### Computed volume per atom and density, crystals that contain mercury

The table lists the volume per atom and density of 9 crystals that contain mercury, calculated with PBE in VASP.

| crystal | structure | volume per atom (Å³) | density (g/cm³) |
|---|---|---|---|
| TbHgB4 | Pmmm | 11.88 | 9.4 |
| Hg2O | P6/mmm | 19.74 | 11.7 |
| HgTe | P6/mmm | 34.46 | 7.9 |
| Al3HgF4 | Im-3m | 15.65 | 4.7 |
| CdHg2S3 | R-3m | 23.66 | 7.1 |
| Tl2Hg | cubic Laves | 33.31 | 10.1 |
| Cd3HgS4 | P3m1 | 26.15 | 5.3 |
| Hg2Te3 | P-3m1 | 29.73 | 8.8 |
| CdHg2Se3 | I-4m2 | 30.48 | 6.8 |

No clear link between volume per atom and density appears in these data. Divide the mean atomic mass (u) by the volume per atom (Å³) and multiply by 1.6605. The result is the density in g/cm³.

The density ranges from 4.7 g/cm³ for Al3HgF4 to 11.7 g/cm³ for Hg2O. For the 3 crystals that contain cadmium, the mean density is 6.4 g/cm³. For the rest it is 8.8 g/cm³.